# Results for films with (001) faces: density of states near the Fermi level and work function

Listed here are density of states near the Fermi level and work function for 12 films with (001) faces. They were obtained from calculations with PySCF 2.15.1 at the PBEsol level.

\begin{tabular}{lrrrr}
\hline
crystal & crystal structure & film & DOS within 0.2 eV of the Fermi level (states/eV per atom) & work function (eV) \\
\hline
InTe(001) & rock salt & 12.3 Å & 0.4 & 4.2 \\
HfMoSi(001) & Pnma & 8.1 Å & 0.6 & 4.6 \\
Al12Mo(001) & Im-3 & 7.5 Å & 0.4 & 4.1 \\
PtSb2(001) & Pa-3 & 9.7 Å & 0.3 & 4.7 \\
AgAuCl2(001) & – & 11 Å, Au at the surface & 0.1 & 5.4 \\
Pd(001) & fcc & 5.8 Å & 2.2 & 5.1 \\
Ru(001) & fcc & 15.1 Å & 1.2 & 5.1 \\
W2Mo3(001) & – & 8 Å, W at the surface & 1.3 & 4.3 \\
Ir(001) & fcc & 3.8 Å & 2.2 & 2.1 \\
TaAlSi(001) & – & 8 Å, Al at the surface & 0.3 & 3.1 \\
LaS(001) & rock salt & 17.4 Å & 0.4 & 2.3 \\
ReTe2(001) & – & 13 Å, Te at the surface & 0.6 & 4.7 \\
\hline
\end{tabular}

No clear dependence of the density of states near the Fermi level on the work function can be read from the table. At the upper end of the work function range is AgAuCl2(001) with 5.4 eV. At the lower end is Ir(001) with 2.1 eV.